# Crystals of space group R3m that contain arsenic: formation energy and lattice parameter a

We take 16 crystals of space group R3m that contain arsenic and compare their formation energy and lattice parameter a, calculated with WC using SIESTA 5.4.2.

\begin{tabular}{lrr}
\hline
crystal & formation energy (eV/atom) & a (Å) \\
\hline
Al2AsP & -0.529 & 3.96 \\
Al4GaAsP4 & -0.527 & 3.91 \\
Al7Sb2As2P3 & -0.377 & 4.07 \\
Ga2AsP & -0.350 & 3.95 \\
AlInAs2 & -0.326 & 4.18 \\
Cd2AsCl & -0.326 & 4.42 \\
Al2SbAs & -0.279 & 4.20 \\
AlIn3As4 & -0.253 & 4.25 \\
Zn2AsI & -0.242 & 4.19 \\
GaIn3As4 & -0.224 & 4.26 \\
Al5Sb4As & -0.188 & 4.31 \\
GaInAsN & -0.176 & 3.79 \\
Ga2In2SbAs3 & -0.171 & 4.26 \\
Ga5Sb4As & -0.143 & 4.29 \\
In2SbAs & -0.113 & 4.49 \\
In5Sb4As & -0.093 & 4.58 \\
\hline
\end{tabular}

The lattice parameter a spans from GaInAsN, at 3.79 Å, to In5Sb4As, at 4.58 Å. Crystals with a higher formation energy tend to have a larger lattice parameter a as well, though not in every case. Take GaInAsN and Cd2AsCl: the formation energy is higher for GaInAsN (−0.176 eV/atom against −0.326 eV/atom), but the lattice parameter a is smaller (3.79 Å against 4.42 Å). Down one group, Al5Sb4As 4.31 Å, Ga5Sb4As 4.29 Å, In5Sb4As 4.58 Å, the lattice parameter a goes up at some steps and down at others.